This table holds calculated values of the lattice parameter c, formation energy and mean nearest-neighbour distance for 6 crystals of space group I-4. The calculations were done in SIESTA 5.4.2 at the PBEsol+D3(BJ) level. The mean atomic mass follows from the formula and does not depend on the calculations.

```
crystal     mean atomic mass (u)   c (Å)  formation energy (eV/atom)  mean nearest-neighbour distance (Å)
Mg2SiPbP4                   51.0  11.001                     -0.1757                                2.361
BaSrAgSbO6                  55.1   9.013                     -1.9544                                2.138
MgZnGe2As4                  66.8  11.178                     -0.1003                                2.453
Cu2ZnSnSe4                  78.4  11.342                     -0.2104                                2.418
CdCu2SnSe4                  84.3  11.630                     -0.1938                                2.442
Cu2HgSnSe4                  95.3  11.684                     -0.1374                                2.449
```

There is a general tendency for the formation energy to be higher in crystals whose mean nearest-neighbour distance is larger. Not every pair follows this. Although Cu2ZnSnSe4 has a larger mean nearest-neighbour distance than Mg2SiPbP4 (2.418 Å against 2.361 Å), its formation energy is lower (-0.2104 eV/atom against -0.1757 eV/atom). For the formation energy, the two extremes are MgZnGe2As4, at -0.1003 eV/atom, and BaSrAgSbO6, at -1.9544 eV/atom.